The following table holds results for 17 point defects in crystals that contain nitrogen, namely their maximum gap near the Fermi level and maximum atomic spin moment. These were computed with PBEsol in VASP.

| crystal | crystal structure | defect | max. gap near the Fermi level (eV) | max. spin moment of an atom (μB) |
|---|---|---|---|---|
| YGa2InN4 | I-4 | Ca-doped, cell of 32 atoms | 1.100 | 0.15 |
| ScAl2N3 | Cm | N vacancy (site 1 of 6), cell of 35 atoms | 1.232 | 0.15 |
| Si3N4 | P31c | N vacancy (site 1 of 4), cell of 27 atoms | 1.506 | 0.20 |
| AlB5N6 | R3 | Si-doped, cell of 48 atoms | 2.261 | 0.23 |
| ScGaInN3 | Imm2 | N interstitial, −2.4% biaxial strain in the (001) plane, cell of 31 atoms | 0.405 | 0.23 |
| Al5Ga3N8 | P3m1 | 4.17% C | 2.483 | 0.27 |
| AlN | wurtzite | 4.17% C | 3.382 | 0.28 |
| Li3N | P6/mmm | Li vacancy (2-fold site), cell of 31 atoms | 1.020 | 0.28 |
| Sr3GaN3 | P6_3/m | Sr vacancy, cell of 27 atoms | 0.409 | 0.29 |
| CsCN | Amm2 | C-on-N antisite, cell of 36 atoms | 2.983 | 0.29 |
| NaLi3H8N4 | I-4 | Li vacancy (6-fold site), cell of 31 atoms | 1.799 | 0.32 |
| YAl2InN4 | P-42m | 6.25% C | 0.771 | 0.36 |
| TiSiN2O | Cc | 16.7% Cl | 2.300 | 0.40 |
| ScAl2Ga3N6 | Cm | Al vacancy (site 1 of 2), cell of 35 atoms | 1.979 | 0.49 |
| MgSiN2 | I-42d | Si vacancy, cell of 31 atoms | 2.263 | 0.53 |
| Zr2N2O | Immm | 25% V, +3% biaxial strain in the (100) plane | 0.653 | 0.90 |
| AlGa5N6 | R3 | 10% Fe | 0.752 | 3.73 |

The two ends of the maximum gap near the Fermi level column are AlN with 4.17% C, whose value of 3.382 eV is the largest, and the N interstitial in ScGaInN3, whose value of 0.405 eV is the smallest. There is no clear connection here between the maximum gap near the Fermi level and the maximum atomic spin moment. If only the 3 crystals that contain indium are considered, the mean maximum gap near the Fermi level is 0.759 eV. The remaining crystals give a mean of 1.787 eV.